## Bulk modulus and mean nearest-neighbour distance of elemental crystals

The table lists the bulk modulus and mean nearest-neighbour distance of 14 elemental crystals, calculated with PW91 in GPAW 26.7.0.

```
crystal       bulk modulus (GPa)  mean nearest-neighbour distance (Å)
Si (Ia-3)                     83                               2.3364
Si (diamond)                  89                               2.3691
Fe (bcc)                     196                               2.4602
Ge (diamond)                  61                               2.4953
Rh (fcc)                     253                               2.7170
Ir (fcc)                     347                               2.7369
Nb (bcc)                     171                               2.8596
Sn (diamond)                  37                               2.8704
Ta (bcc)                     197                               2.8728
Te (P3_221)                   22                               2.8870
Ti (fcc)                     109                               2.9008
Ag (fcc)                      93                               2.9307
Au (fcc)                     139                               2.9537
Li (bcc)                      14                               2.9825
```

The bulk modulus ranges from 14 GPa for Li to 347 GPa for Ir. In this table, the mean nearest-neighbour distance and the bulk modulus show no clear relation to each other. With 2.8728 Å and 2.8870 Å, Ta and Te are nearly matched in mean nearest-neighbour distance. In bulk modulus, however, they differ clearly: 197 GPa for Ta and 22 GPa for Te.